Using VASP 6.6.1 at the r2SCAN level, we have calculated the band gaps of 6 crystals that contain tin, and the table below sets them side by side. The starting point for these calculations was a set of structures already relaxed with PBEsol. The column for the mean atomic mass requires no calculation, as it is given by the formula of each crystal. Whether all of these crystals can be made is not something calculations of this kind reveal, and some exist only on paper.

| crystal | structure | mean atomic mass (u) | band gap (eV) |
|---|---|---|---|
| CdNiSn8 | C222 | 112 | 0.000 |
| LiTbSn | half-Heusler | 95 | 0.000 |
| LaGdRu6Sn4 | P6/mmm | 115 | 0.000 |
| CdCu2SnS4 | I-4 | 61 | 0.246 |
| MgCu2SnS4 | I-4 | 50 | 0.648 |
| Sr3TiSnO7 | I4mm | 45 | 2.362 |

We can see a general tendency here: where the band gap is larger, the mean atomic mass is mostly lower.